This page collects effective electron mass and minimum direct gap for 6 crystals of two elements. All values come from PW91 calculations in FLEUR. We take the structures from an earlier relaxation with r2SCAN.

| crystal | structure | electron mass (mₑ) | minimum direct gap (eV) |
|---|---|---|---|
| PbS | rock salt | 0.2 | 0.43 |
| CdS | wurtzite | 0.1 | 1.13 |
| ZnS | wurtzite | 0.2 | 2.18 |
| BaO2 | I4/mmm | 0.6 | 2.34 |
| BaS | rock salt | 0.5 | 2.36 |
| Li2Te | antifluorite | 0.4 | 3.17 |

Most crystals that have a larger minimum direct gap also show a larger effective electron mass. Compare Li2Te with BaO2: Li2Te has the larger minimum direct gap, 3.17 eV against 2.34 eV, while its effective electron mass of 0.4 mₑ is smaller than the 0.6 mₑ of BaO2. BaO2 shows the largest effective electron mass in the table, at 0.6 mₑ, while CdS has the smallest, at 0.1 mₑ.